The volume per atom, shear modulus and Poisson's ratio of 11 crystals of two elements were calculated with CHGNet 0.3.0 by means of the chgnet package. The values are reported in the table below. The mean atomic mass is included for comparison. It is obtained from the formula rather than from the calculations.

```
crystal     structure  volume per atom (Å³)  shear modulus (GPa)  Poisson's ratio  mean atomic mass (u)
Pt3Sn      Cu3Au type                 16.76                 13.4            0.472                175.99
ZrAu2          I4/mmm                 19.37                  9.6            0.459                161.72
IrSn2        fluorite                 22.03                  4.8            0.478                143.21
ZnCu        CsCl type                 12.95                 14.8            0.427                 64.46
AlRu        CsCl type                 13.48                 45.6            0.395                 64.03
FeNi           P4/mmm                 11.19                 28.7            0.376                 57.27
CuCl      zinc blende                 19.69                  5.4            0.458                 49.50
BAs       zinc blende                 14.23                 21.4            0.404                 42.87
Mg2Ge    antifluorite                 22.09                 15.4            0.388                 40.41
Na3P         P6_3/mmc                 23.60                  8.8            0.361                 24.99
AlN         rock salt                  8.40                135.8            0.240                 20.49
```

- In general, a larger volume per atom is accompanied by a lower shear modulus, although the relation is not strict.
- The tendency does not hold for Mg2Ge and ZrAu2. Here Mg2Ge has the larger volume per atom (22.09 Å³, against 19.37 Å³ for ZrAu2), but its shear modulus, 15.4 GPa, is higher than the 9.6 GPa found for ZrAu2.
- The highest shear modulus in the table is found for AlN (135.8 GPa), and the lowest shear modulus for IrSn2 (4.8 GPa).